For 16 crystals of four elements I calculated the minimum direct gap and formation energy with PBE in VASP 6.6.1. The results are in the table that follows.

```
crystal	structure	minimum direct gap (eV)	formation energy (eV/atom)
YIn2BN4	I4/mmm	0.30	0.059
CdPb6Te5Se2	R3m	1.06	-0.315
MgCd2HgTe4	Cm	0.58	-0.483
RbLaAl2As2	Pm	0.27	-0.489
Cd7HgSe2S6	Cm	0.62	-0.564
SrLi3GaTe4	P-43m	0.70	-0.739
MgCd2PbO4	Amm2	1.59	-1.331
Mg3Zn2CdO6	Cm	1.37	-1.962
Na4PdPtF12	R-3m	1.56	-1.986
LaScGa2O6	P4/mmm	2.36	-2.317
Ta2NbSbO10	Amm2	2.81	-2.360
Zr3SnPb2O9	P4/mmm	2.16	-2.421
Zr2TiPb3O9	Amm2	2.89	-2.432
Li2TaNbO6	Cm	3.29	-2.593
SrHf2SnO6	Pmm2	3.19	-2.958
Ba2ScTaO6	Amm2	1.77	-3.130
```

Sorting the table by minimum direct gap puts most crystals in roughly the reverse order by formation energy, so a larger minimum direct gap usually means a lower formation energy. I find that Ta2NbSbO10 and Ba2ScTaO6 break the tendency. Ta2NbSbO10 has the larger minimum direct gap (2.81 eV to 1.77 eV), while its formation energy, −2.360 eV/atom, is higher than that of Ba2ScTaO6, −3.130 eV/atom. Averaged over the 9 crystals that contain oxygen, the formation energy is −2.389 eV/atom, against −0.645 eV/atom for the rest.